Crystals of two elements, with calculated density, minimum optical phonon frequency and maximum zone-centre phonon frequency without LO shift

The table below lists the density, minimum optical phonon frequency and maximum zone-centre phonon frequency without LO shift of 10 crystals of two elements, all calculated with MACE-MPA-0 in MACE 0.3.16.

| crystal | structure | density (g/cm³) | min. optical phonon at Γ (cm⁻¹) | max. phonon at Γ, no LO shift (cm⁻¹) |
|---|---|---|---|---|
| Ta2S5 | I4/mmm | 3.6 | −96.9 | 501.2 |
| RuP2 | Pnnm | 6.1 | 151.7 | 419.4 |
| TaP4 | C2/c | 5.9 | 54.0 | 380.8 |
| MgAl3 | Cmmm | 2.5 | 89.1 | 287.6 |
| Fe3Co2 | I4/mmm | 8.1 | 160.8 | 255.9 |
| ZrSe | NiAs type | 7.0 | 133.8 | 226.5 |
| Zn5Pt3 | Pmm2 | 12.8 | 59.9 | 199.2 |
| Co2Au3 | R-3m | 15.2 | 39.0 | 196.8 |
| RhRu | R-3m | 12.0 | 105.4 | 182.3 |
| MnFe | WC type | 8.9 | 122.6 | 181.6 |

Taken as a whole, the entries with a higher maximum zone-centre phonon frequency without LO shift show a lower density in most cases. One departure concerns RuP2 and MgAl3. The maximum zone-centre phonon frequency without LO shift is 419.4 cm⁻¹ for RuP2 and 287.6 cm⁻¹ for MgAl3, while the density is 6.1 g/cm³ and 2.5 g/cm³ respectively, so the density of RuP2 is higher despite the higher maximum zone-centre phonon frequency without LO shift. The densities range from 2.5 g/cm³ for MgAl3 to 15.2 g/cm³ for Co2Au3. Where the table shows a negative phonon frequency, the frequency is in fact imaginary, which signals that the structure is not stable in this form.